**Crystals that contain tin: bulk modulus and maximum zone-centre phonon frequency without LO shift**

The unnamed code was used with PBE to calculate the bulk modulus and maximum zone-centre phonon frequency without LO shift of the 12 crystals that contain tin tabulated below. Mean atomic masses are included for reference and are derived from the formulae, not from the calculations.

| crystal | structure | bulk modulus (GPa) | mean atomic mass (u) | max. phonon at Γ, no LO shift (cm⁻¹) |
|---|---|---|---|---|
| Ti5SnN6 | C2/m | 231.3 | 37 | 571.01 |
| TiSi2SnO8 | Cmmm | 229.0 | 29 | 817.57 |
| Ti2Sn3O10 | P4_2/mnm | 186.4 | 41 | 729.29 |
| NiCuAgSn | F-43m | 116.2 | 87 | 173.00 |
| Si3Ge2SnC2 | P3m1 | 92.3 | 47 | 714.87 |
| GeSn5N8 | Pm | 83.1 | 56 | 778.81 |
| Si7Sn | Pm | 78.1 | 39 | 487.09 |
| CuAu3Sn4 | P-3m1 | 74.6 | 141 | 196.95 |
| CuAuSnBi | P3m1 | 72.6 | 147 | 176.74 |
| Si5GeSn2 | Cm | 65.9 | 56 | 429.34 |
| Y2CoSn8 | P4/mmm | 62.5 | 108 | 157.03 |
| Mg4SiSn3P8 | P3m1 | 53.3 | 46 | 499.38 |

On the whole, mean atomic mass and maximum zone-centre phonon frequency without LO shift move in opposite directions: where the mean atomic mass is higher, the maximum zone-centre phonon frequency without LO shift tends to be lower. The trend does not hold for GeSn5N8 and Si7Sn. Although GeSn5N8 has the higher mean atomic mass of the two (56 u versus 39 u), its maximum zone-centre phonon frequency without LO shift of 778.81 cm⁻¹ is higher than that of Si7Sn (487.09 cm⁻¹). Splitting the table, the 3 crystals that contain copper average 182.23 cm⁻¹ in maximum zone-centre phonon frequency without LO shift, and the remainder 576.04 cm⁻¹.